Below are 13 crystals of space group Pm-3m. Their mean nearest-neighbour distance and density come from r2SCAN calculations carried out in the unnamed code. The formula alone fixes the mean atomic mass, so this column is not a calculated result.

| crystal | mean atomic mass (u) | mean nearest-neighbour distance (Å) | density (g/cm³) |
|---|---|---|---|
| Li8SO3 | 11.30 | 2.0929 | 1.9 |
| VBe3O4 | 17.75 | 1.9488 | 4.0 |
| Ti3NbC4 | 35.57 | 2.1857 | 5.7 |
| CaCd3F8 | 44.11 | 2.3384 | 5.6 |
| Ce3ZrO8 | 53.30 | 2.2749 | 6.9 |
| Zr4AsN3 | 60.23 | 2.4288 | 7.0 |
| Cs3KF4 | 64.23 | 2.9459 | 4.2 |
| Cd4S3O | 70.23 | 2.6489 | 6.3 |
| Ge | 72.63 | 2.6796 | 6.3 |
| Cd4TeSe3 | 101.77 | 2.8977 | 6.9 |
| Ni2AuSn | 108.27 | 2.6205 | 12.4 |
| Pt4C | 158.47 | 2.2410 | 18.6 |
| Pb4Te3Se | 161.32 | 3.2278 | 8.0 |

The largest mean nearest-neighbour distance belongs to Pb4Te3Se, at 3.2278 Å. The smallest belongs to VBe3O4, at 1.9488 Å. Crystals with a larger mean nearest-neighbour distance mostly have a higher mean atomic mass as well. Cs3KF4 and Pt4C go against this tendency: Cs3KF4 has the larger mean nearest-neighbour distance (2.9459 Å against 2.2410 Å), yet its mean atomic mass, 64.23 u, is lower than that of Pt4C, 158.47 u. With mean nearest-neighbour distances of 2.2749 Å and 2.2410 Å, Ce3ZrO8 and Pt4C are almost equal in this respect. Their mean atomic masses, 53.30 u and 158.47 u, are not.